Calculations with vdW-DF-cx in SIESTA yield the mean nearest-neighbour distance, surface energy and band gap for 8 films with (11-20) faces. These values make up the table.

```
crystal           crystal structure    film  mean nearest-neighbour distance (Å)  surface energy (J/m²)  band gap (eV)
Li(11-20)                      R-3m   7.7 Å                                 3.01                   0.59            0.0
Al2CuAgO4(11-20)              P-6m2   7.3 Å                                 1.88                   1.80            1.1
CuAg(11-20)                    R-3m   4.1 Å                                 2.59                   1.64            0.0
LiAgCl2(11-20)                  R3m   8.0 Å                                 2.41                   0.27            3.0
CuIr(11-20)                    R-3m   8.0 Å                                 2.56                   3.10            0.0
LiCl(11-20)                wurtzite   5.9 Å                                 2.36                   0.36            6.0
SrCd2SbP(11-20)                P3m1   9.0 Å                                 2.77                   0.72            0.6
KCaCO3F(11-20)                P-6m2  12.9 Å                                 1.78                   0.64            4.4
```

The mean nearest-neighbour distance is largest for Li(11-20) (3.01 Å). It is smallest for KCaCO3F(11-20) (1.78 Å). The band gap and the mean nearest-neighbour distance broadly run in opposite directions. The tendency does not hold for SrCd2SbP(11-20) and CuIr(11-20). Although the band gap is larger for SrCd2SbP(11-20), at 0.6 eV compared with 0.0 eV, its mean nearest-neighbour distance of 2.77 Å is larger than the 2.56 Å of CuIr(11-20).